For 8 point defects in crystals that contain sulfur, the distance to the site's neighbours and change in volume per atom listed here were obtained from calculations with PBE+D3(BJ), carried out in VASP.

| crystal | crystal structure | defect | mean distance to neighbours (Å) | change in volume (%) |
|---|---|---|---|---|
| Sb4Se3S3 | P2_1/m | 6.25% Cd | 2.82 | -0.82 |
| VS2 | CdI2 type | 25% Sb | 2.81 | 9.96 |
| Ga2In2Se3S | P3m1 | Br-doped, cell of 32 atoms | 2.78 | 1.88 |
| Mo4Se7S | P3m1 | 25% Nb | 2.57 | 1.62 |
| MoTeS | P-3m1 | Se-doped, cell of 24 atoms | 2.53 | -1.10 |
| LiTi3S6 | P-3m1 | Zr-doped, cell of 30 atoms | 2.53 | 1.94 |
| NbSeS | P-6m2 | Ta-doped, cell of 24 atoms | 2.47 | 0.19 |
| TaMoS4 | P-6m2 | V-doped, −1.2% biaxial strain in the (0001) plane, cell of 24 atoms | 2.36 | -0.62 |

No clear relation between the distance to the site's neighbours and the change in volume per atom can be discerned in this table. Sb4Se3S3 with 6.25% Cd and VS2 with 25% Sb have nearly the same distance to the site's neighbours (2.82 Å and 2.81 Å) but clearly different values of change in volume per atom (-0.82 % and 9.96 %).